In this example we computed the elastic constant C33, longitudinal speed of sound, elastic constant C13 and Young's modulus of 7 crystals that contain arsenic. Every calculation used PET-OMAD-S and was run in UPET.

```
crystal             C33 (GPa)  longitudinal speed of sound (km/s)  C13 (GPa)  Young's modulus (GPa)
Y3Sc2InAs6 (P3m1)         121                                4.82      55.08                    104
Al6Sb2AsP3 (P3m1)         133                                5.70      38.54                     84
Ca2AsH (P4/mmm)           100                                5.44      17.16                     79
Ga3In2SbAs4 (R3m)         108                                4.08      30.08                     71
In8As4PN3 (R3m)           131                                4.15      48.20                     66
MgSnAs2 (I-42d)            66                                4.15      40.43                     54
In2CuAsTe2 (I-4m2)         66                                3.61      42.07                     53
```

- The highest Young's modulus in the table belonged to Y3Sc2InAs6, with 104 GPa, and the lowest to In2CuAsTe2, with 53 GPa.
- As a rule, a higher Young's modulus went along with a higher longitudinal speed of sound in this table. The rule was a tendency, and it had exceptions.
- The trend did not hold for every pair. Ga3In2SbAs4 had the higher Young's modulus (71 GPa against 54 GPa), yet its longitudinal speed of sound (4.08 km/s) was lower than that of MgSnAs2 (4.15 km/s).